Table of minimum direct gap, formation energy and density for crystals of four elements

The table below lists 10 crystals of four elements with their minimum direct gap, formation energy and density, all calculated with r2SCAN in the unnamed plane-wave code. Not all of these crystals are necessarily possible to make, and calculations like these cannot decide that. Some exist only on paper.

```
crystal,minimum direct gap (eV),formation energy (eV/atom),density (g/cm³)
Sr2HfTiO6 (Fm-3m),3.01,-3.53,6.41
Zr2CdPbS6 (Pmm2),1.33,-1.15,4.31
Ge8Te4SeS3 (R-3m),0.24,-0.04,5.62
Ba2TaBiO6 (Amm2),1.22,-2.65,7.48
AlCdNO (Pmc2_1),1.93,-1.48,5.52
Sr2HfPbO6 (I4/m),3.02,-2.77,7.70
Y2InCu3O6 (C2/m),2.18,-2.15,5.41
SiBPN4 (R3),5.22,-0.96,2.55
AlB2SbP2 (P3m1),0.79,-0.07,3.82
LiInSeS (I2_12_12_1),2.40,-1.10,3.95
```

The extremes of the density are Sr2HfPbO6 at 7.70 g/cm³ and SiBPN4 at 2.55 g/cm³. The formation energy and the density tend to move in opposite directions in this table. Compare Ge8Te4SeS3 with Zr2CdPbS6: at −0.04 eV/atom against −1.15 eV/atom, the formation energy of Ge8Te4SeS3 is higher, while its density of 5.62 g/cm³ is higher than the 4.31 g/cm³ of Zr2CdPbS6. Split the table into the 5 crystals that contain oxygen and the others: the mean density is 6.50 g/cm³ for the first group and 4.05 g/cm³ for the second.